Here we collect 12 crystals of space group R3m and their density of states near the Fermi level, density and mean nearest-neighbour distance. Every value was calculated with LDA, using SIESTA.

```
crystal    DOS within 0.2 eV of the Fermi level (states/eV per atom)  density (g/cm³)  mean nearest-neighbour distance (Å)
Hf2Ti2N3                                                        0.65             10.2                                 2.14
Ti4TaC2N3                                                       0.36              7.6                                 2.11
Hf2Ti2CN3                                                       0.33             10.2                                 2.16
GePbBiAs                                                        0.32              8.4                                 2.64
ZnAlAuO4                                                        0.32              7.6                                 1.94
HfTa2NbC4                                                       0.29             12.8                                 2.22
Sn3C2                                                           0.21              6.6                                 2.18
Ge3C2                                                           0.19              5.6                                 1.98
Si3C2                                                           0.17              3.1                                 1.92
ZnSnSb2                                                         0.12              5.8                                 2.68
Si4Ge5Pb                                                        0.12              4.9                                 2.43
GeSn9                                                           0.07              5.7                                 2.76
```

In terms of density of states near the Fermi level, GeSn9 sits at the low end with 0.07 states/eV per atom and Hf2Ti2N3 at the high end with 0.65 states/eV per atom. On the whole, the density of states near the Fermi level and the density go up together: a higher density of states near the Fermi level tends to come with a higher density. The trend breaks for Ti4TaC2N3 and HfTa2NbC4. Ti4TaC2N3 has a density of states near the Fermi level of 0.36 states/eV per atom and HfTa2NbC4 one of 0.29 states/eV per atom, yet the density is 7.6 g/cm³ for Ti4TaC2N3 and 12.8 g/cm³ for HfTa2NbC4, so lower for Ti4TaC2N3. Crystals that contain titanium (3 of them) have a mean density of states near the Fermi level of 0.45 states/eV per atom, compared with 0.20 states/eV per atom for the others. In the series Si3C2 0.17 states/eV per atom, Ge3C2 0.19 states/eV per atom, Sn3C2 0.21 states/eV per atom, only one element changes, moving down a group, and the density of states near the Fermi level goes up every time.

These results don't settle whether each crystal can be made. Some of them have only ever existed on paper.